Below are the elastic constant C13 and minimum direct gap of 13 crystals that contain aluminium. All values come from calculations with LDA in VASP. Calculations of this kind do not show whether all of these crystals can be made, and some exist only on paper.

```
crystal,structure,C13 (GPa),minimum direct gap (eV)
GaAlN2,P-4m2,163,3.024
Sc2AlGaO6,P-6m2,156,3.524
ScAl2GaO6,R3,140,4.696
AlGaAu2O4,R-3m,124,1.582
YAlO3,R-3,113,4.742
YAlN2,P-6m2,87,0.541
Al3As2P,I-4m2,61,1.697
AlBP2,R3m,55,1.555
AlGa4P5,R3m,44,1.742
GaAlSb2,P-4m2,42,0.518
InAlSb2,P-4m2,40,0.555
Al5SbAs3P,R3m,39,0.738
Al3In3As5P,P3m1,38,0.510
```

Taken over the whole table, a higher elastic constant C13 is mostly found together with a larger minimum direct gap. Compare YAlO3 and GaAlN2. Although the minimum direct gap of YAlO3 is larger (4.742 eV against 3.024 eV), its elastic constant C13 (113 GPa) is lower than the 163 GPa of GaAlN2. The minimum direct gap ranges from 0.510 eV for Al3In3As5P to 4.742 eV for YAlO3. Although the minimum direct gap of AlGaAu2O4 (1.582 eV) is close to that of AlBP2 (1.555 eV), the elastic constants C13 are clearly apart, 124 GPa and 55 GPa.